### Band gap and surface energy across a set of films that contain tellurium

Here are 13 films that contain tellurium with their band gap and surface energy. Every value comes from an LDA calculation in GPAW.

| crystal | crystal structure | film | band gap (eV) | surface energy (J/m²) |
|---|---|---|---|---|
| Pt2TeSeS2(010) | Cm | 7.5 Å | 0.0 | 1.26 |
| Sc2GeTe3Se(010) | Imm2 | 5.7 Å | 0.3 | 0.37 |
| ZnTe(110) | zinc blende | 12.7 Å | 1.7 | 0.44 |
| CdPbTeSe(11-20) | R3m | 4.2 Å | 1.3 | 0.29 |
| CdTe(10-10) | wurtzite | 11.8 Å | 1.2 | 0.32 |
| ZnCd2Te2Se(010) | Imm2 | 8.7 Å | 1.1 | 0.40 |
| GeSnTe2(010) | Cm | 6.4 Å | 0.2 | 0.51 |
| ZnHgTeSe(11-20) | R3m | 8.5 Å | 1.1 | 0.21 |
| GaInTe2(11-20) | R-3m | 6.3 Å | 0.0 | 0.51 |
| Y2Ni2SiTe(11-20) | R3m | 4.3 Å | 0.0 | 1.38 |
| PbTe(110) | rock salt | 9.0 Å | 0.7 | 0.40 |
| LuCoTeSe(11-20) | P3m1 | 7.5 Å | 0.0 | 1.06 |
| SnPbTe2(11-20) | R-3m | 4.5 Å | 0.7 | 0.33 |

On the whole, the crystals with a larger band gap are the ones with a lower surface energy. ZnTe(110) breaks this: its band gap is larger than that of SnPbTe2(11-20), 1.7 eV against 0.7 eV, yet its surface energy is higher, 0.44 J/m² against 0.33 J/m². The surface energy spans from ZnHgTeSe(11-20), at 0.21 J/m², to Y2Ni2SiTe(11-20), at 1.38 J/m².